Each of the 12 point defects in crystals that contain indium in the table was calculated with PBEsol in Quantum ESPRESSO 7.5, and the rows give the resulting distance to the site's neighbours and maximum gap near the Fermi level.

| crystal | crystal structure | defect | mean distance to neighbours (Å) | max. gap near the Fermi level (eV) |
|---|---|---|---|---|
| AlInP2 | R3m | 25% Sn | 2.59 | 0.34 |
| GaIn2P3 | P3m1 | Cd-doped, cell of 36 atoms | 2.55 | 0.46 |
| YSc2InN4 | Pmm2 | 6.25% C, +2% biaxial strain in the (001) plane | 2.35 | 0.36 |
| Sc4Ga2InN7 | I4mm | 7.14% O | 2.30 | 0.49 |
| Sc3InO6 | Cm | 16.7% Zn | 2.17 | 3.38 |
| ScInN2 | P2/m | 25% Si | 2.16 | 1.02 |
| Al3InO6 | R3 | Zn-doped, cell of 40 atoms | 2.08 | 3.54 |
| InAlN2 | R3m | 7.14% C | 2.04 | 0.99 |
| NbInO4 | P2/c | W-doped, cell of 24 atoms | 1.96 | 3.06 |
| In2CdO4 | spinel | Ga-doped, cell of 28 atoms | 1.95 | 0.77 |
| ScInCu2O4 | C2/m | F-doped, −0.75% biaxial strain in the (001) plane, cell of 32 atoms | 1.93 | 0.71 |
| InAgO2 | R-3m | Mg-doped, cell of 28 atoms | 1.92 | 0.27 |

Sorting by distance to the site's neighbours does not put the maximum gap near the Fermi level values into any recognisable order. No crystal here exceeds AlInP2 with 25% Sn in distance to the site's neighbours, which reaches 2.59 Å, and none falls below Mg-doped InAgO2, which comes to 1.92 Å.